# Calculated lattice parameter b, estimated Vickers hardness and bulk modulus for crystals of space group Cm that contain carbon

18 crystals of space group Cm that contain carbon with their lattice parameter b, estimated Vickers hardness and bulk modulus, calculated with PET-OMat-S in UPET 0.3.1.

```
crystal      b (Å)  estimated Vickers hardness (GPa)  bulk modulus (GPa)
Ge4SnC       3.906                              5.65                62.7
SiGe8SnC2    3.840                              7.09                71.0
Si5Ge5SnC    3.903                              7.87                76.5
Si7Ge8C      3.868                              7.90                77.2
Si7Ge3SnC    3.845                              6.88                77.6
Si8Ge2SnC    3.807                              7.76                82.4
Si3GeSnC     3.723                              5.76                82.6
Si3Ge3Sn2C2  3.736                              7.70                85.6
Si6Ge3C      3.782                              9.28                87.2
Si8GeSnC2    3.584                              7.74                89.2
Si10GeC      3.746                              8.60                90.4
Si7Ge3C2     3.614                              9.79                96.9
Si9C         3.707                              9.91                97.7
Si5Ge3SnC3   3.555                             10.39               104.9
Si8Ge3C5     3.292                             12.87               128.3
Si4GeSn2C5   3.341                             15.32               143.8
Si2GeC2      3.205                             18.07               155.6
Si4SnC5      3.185                             23.08               184.4
```

Where estimated Vickers hardness is higher, bulk modulus is mostly higher as well. For Si5Ge5SnC the estimated Vickers hardness is higher than for Si3GeSnC (7.87 GPa, 5.76 GPa), but the bulk modulus is lower (76.5 GPa, 82.6 GPa). Of all entries, Si4SnC5 has the highest estimated Vickers hardness and Ge4SnC the lowest estimated Vickers hardness, with 23.08 GPa and 5.65 GPa.